## Crystals of space group I4/mmm: calculated elastic constant C13, longitudinal speed of sound, density and elastic constant C33

The following table reports calculated values of the elastic constant C13, longitudinal speed of sound, density and elastic constant C33 for 6 crystals of space group I4/mmm, obtained at the PBEsol level in VASP.

```
crystal    C13 (GPa)  longitudinal speed of sound (km/s)  density (g/cm³)  C33 (GPa)
Hf4CN2           124                                 5.5            13.50      402.4
InAu2            108                                 3.0            15.05      236.9
LaIr2Si2          96                                 5.3            11.16      230.2
SrCo2Si2          58                                 5.7             5.46       86.9
K2CdCl4           15                                 3.6             2.67       43.3
Rb2K2Br2O          7                                 3.0             3.10       31.4
```

The density spans the range from 2.67 g/cm³ for K2CdCl4 to 15.05 g/cm³ for InAu2. On the whole, the elastic constant C13 and the density rise together: where the elastic constant C13 is higher, the density is usually higher too. One departure from the trend concerns Hf4CN2 and InAu2. Although the elastic constant C13 of Hf4CN2 is higher, at 124 GPa compared with 108 GPa, its density is lower, 13.50 g/cm³ against 15.05 g/cm³.